## Computed electron affinity, minimum direct gap and ionisation energy of films with (10-10) faces

Below are the electron affinity, minimum direct gap and ionisation energy of 9 films with (10-10) faces. All values come from PBE0@PBE calculations run in GPAW. Before the present calculations, each structure was relaxed with PBE.

| crystal | crystal structure | film | electron affinity (eV) | minimum direct gap (eV) | ionisation energy (eV) |
|---|---|---|---|---|---|
| AlN(10-10) | wurtzite | 13.5 Å | 2.3 | 4.743 | 6.96 |
| MgTe(10-10) | P6_3mc | 4.0 Å | 2.4 | 4.315 | 6.71 |
| ZnS(10-10) | wurtzite | 6.7 Å | 3.0 | 4.207 | 7.25 |
| GaN(10-10) | wurtzite | 5.6 Å | 3.3 | 3.734 | 6.95 |
| AlP(10-10) | wurtzite | 6.7 Å | 3.3 | 3.602 | 6.60 |
| ZnO(10-10) | – | 11 Å, Zn at the surface | 4.6 | 3.212 | 7.77 |
| Al2GaB3P3N3(10-10) | P31m | 14.3 Å | 2.9 | 2.800 | 5.71 |
| CdTe(10-10) | wurtzite | 8.1 Å | 3.5 | 2.720 | 6.17 |
| GaAs(10-10) | wurtzite | 10.5 Å | 3.4 | 2.189 | 5.63 |

Of the crystals in the table, ZnO(10-10) has the largest electron affinity, at 4.6 eV, and AlN(10-10) has the smallest electron affinity, at 2.3 eV. In general, a larger electron affinity goes with a smaller minimum direct gap in this table. Compare GaN(10-10) and Al2GaB3P3N3(10-10): the electron affinity is 3.3 eV for GaN(10-10) and 2.9 eV for Al2GaB3P3N3(10-10), so GaN(10-10) has the larger electron affinity. Its minimum direct gap is nevertheless larger, at 3.734 eV against 2.800 eV. The comparison of ZnO(10-10) with GaAs(10-10) gives another exception. Although ZnO(10-10) has a larger electron affinity (4.6 eV versus 3.4 eV), its minimum direct gap is larger: 3.212 eV against 2.189 eV for GaAs(10-10).